The table below lists the maximum atomic spin moments of 8 crystals that contain chromium, calculated at the r2SCAN level with the unnamed plane-wave code. All calculations were carried out on structures that had been relaxed beforehand using PBEsol. The column of mean atomic masses is derived from the formulas and is not a result of the calculations. It should be kept in mind that calculations of this kind leave open whether every one of these crystals can be made, as some exist only on paper.

| crystal | structure | mean atomic mass (u) | max. spin moment of an atom (μB) |
|---|---|---|---|
| Cr5Te8 | C2/m | 98.5 | 3.15 |
| HfCrCN | P3m1 | 64.1 | 2.11 |
| Cr4GaSe8 | F-43m | 70.0 | 2.30 |
| TiCrO4 | Pmn2_1 | 27.3 | 1.76 |
| Ti3Nb2Cr3N8 | Pm | 37.3 | 2.17 |
| Ti2CrN3 | Immm | 31.6 | 2.14 |
| Zr3Nb2Cr3N8 | Pm | 45.5 | 2.24 |
| ZrTi5CrN7 | I4mm | 34.3 | 2.26 |

- The maximum atomic spin moment ranges from 1.76 μB for TiCrO4 to 3.15 μB for Cr5Te8.
- Across the table, the maximum atomic spin moment generally follows the mean atomic mass: where the mean atomic mass is higher, the maximum atomic spin moment is usually larger too.
- This trend does not hold for every pair, however. Of HfCrCN and ZrTi5CrN7, HfCrCN has the higher mean atomic mass (64.1 u against 34.3 u), yet its maximum atomic spin moment (2.11 μB) is smaller than that of ZrTi5CrN7 (2.26 μB).